# Calculated minimum direct gaps of crystals of space group Pmn2_1

Calculations with VASP at the LAK level have now been completed for 8 crystals of space group Pmn2_1, and the table gives their minimum direct gaps. Relaxation of the structures had been done with PBE before this step. The mean atomic mass is not a calculated result but follows from the formula.

| crystal | minimum direct gap (eV) | mean atomic mass (u) |
|---|---|---|
| TaNbSe5 | 1.06 | 96 |
| FeSbAs | 0.68 | 84 |
| Cs2InAuCl6 | 1.38 | 79 |
| TaNbO5 | 3.36 | 51 |
| GeSnO4 | 1.60 | 43 |
| InAlN2 | 1.69 | 42 |
| NbVO5 | 2.43 | 32 |
| MgZnO2 | 2.46 | 30 |

Among these crystals, TaNbO5 has the largest minimum direct gap (3.36 eV) and FeSbAs the smallest (0.68 eV). Where the mean atomic mass is higher, the minimum direct gap is usually smaller. Against this trend, TaNbO5 has a higher mean atomic mass than InAlN2 (51 u and 42 u), but its minimum direct gap of 3.36 eV is larger than the 1.69 eV of InAlN2. Taking the 4 crystals that contain oxygen separately, their mean minimum direct gap is 2.46 eV, and that of the others 1.20 eV.